We calculated distance to the site's neighbours and gap between filled and empty levels for 7 point defects in crystals that contain zirconium. All values come from PBEsol calculations carried out in the unnamed plane-wave code.

```
crystal    crystal structure                             defect  mean distance to neighbours (Å)  gap between filled and empty levels (eV)
ZrO2                I4_1/amd          P-doped, cell of 30 atoms                            2.512                                      0.71
ZrS3                       –                    16.7% Cl, sheet                            2.497                                      0.00
Ba2ZrSnO6             P4/mmm          N-doped, cell of 40 atoms                            2.113                                      0.29
BaZrO3                I4/mcm          V-doped, cell of 40 atoms                            1.978                                      0.20
ZrHfTi2O8               Cmm2                              25% V                            1.945                                      0.03
Ba2ZrO4               I4/mmm          V-doped, cell of 35 atoms                            1.960                                      0.37
Zr3HfSe8                   –  Br-doped, sheet, cell of 36 atoms                            2.876                                      0.00
```

Of all the entries, Br-doped Zr3HfSe8 reaches the largest distance to the site's neighbours and ZrHfTi2O8 with 25% V the smallest, with 2.876 Å and 1.945 Å respectively. In this table, distance to the site's neighbours and gap between filled and empty levels show no clear relation to each other.